Table of volume per atom and formation energy for crystals of space group P3m1 that contain nitrogen

For 7 crystals of space group P3m1 that contain nitrogen, the volume per atom and formation energy were calculated with PBE using VASP, and the results are collected in the table below.

```
crystal	volume per atom (Å³)	formation energy (eV/atom)
Al3B2AsN6	9.635	-0.586
Ru2Mo2CN3	10.491	0.233
HfCrCN	10.291	-0.420
Al2B2P3N	13.704	-0.415
GaSbAsN	20.617	0.288
ScAlBN3	10.377	-0.926
AlBN2	8.351	-0.934
```

In terms of volume per atom, the extremes are GaSbAsN (20.617 Å³) and AlBN2 (8.351 Å³). There is a broad tendency for a larger volume per atom to go with a higher formation energy. Al2B2P3N and Ru2Mo2CN3 go against this tendency. Al2B2P3N has the larger volume per atom (13.704 Å³ against 10.491 Å³), yet its formation energy is lower (-0.415 eV/atom against 0.233 eV/atom). For Ru2Mo2CN3, the volume per atom is 10.491 Å³ and the formation energy 0.233 eV/atom. For HfCrCN, the figures are 10.291 Å³ and -0.420 eV/atom, so a similar volume per atom comes with a clearly different formation energy.

The densities here are likely to be slightly too low, since PBE usually gives volumes a little larger than measured. Some of the crystals considered here exist only on paper, and the calculations do not show which of them can be made.